Below are 8 crystals of space group R-3m that contain phosphorus with their elastic constant C11 and entropy at 298 K. The values come from PBEsol calculations in VASP 6.6.1.

<table>
<tr><th>crystal</th><th>C11 (GPa)</th><th>entropy at 298 K (J/(K·mol of atoms))</th></tr>
<tr><td>Al2SbP</td><td>120</td><td>32.45</td></tr>
<tr><td>Ca2PCl</td><td>81</td><td>32.38</td></tr>
<tr><td>Mg2PI</td><td>109</td><td>34.42</td></tr>
<tr><td>Al2AsP</td><td>161</td><td>29.53</td></tr>
<tr><td>Sr2PI</td><td>64</td><td>41.94</td></tr>
<tr><td>Ba2PI</td><td>52</td><td>46.77</td></tr>
<tr><td>P</td><td>188</td><td>22.66</td></tr>
<tr><td>Ca2PI</td><td>76</td><td>36.18</td></tr>
</table>

The extremes of elastic constant C11 are P with 188 GPa and Ba2PI with 52 GPa. On the whole, the elastic constant C11 is lower where the entropy at 298 K is higher. Compare Al2SbP with Ca2PCl: the entropy at 298 K is 32.45 J/(K·mol of atoms) and 32.38 J/(K·mol of atoms) respectively, so Al2SbP has the higher entropy at 298 K, yet its elastic constant C11 is higher (120 GPa against 81 GPa). The elastic constant C11 decreases steadily down the group in Mg2PI 109 GPa, Ca2PI 76 GPa, Sr2PI 64 GPa, Ba2PI 52 GPa.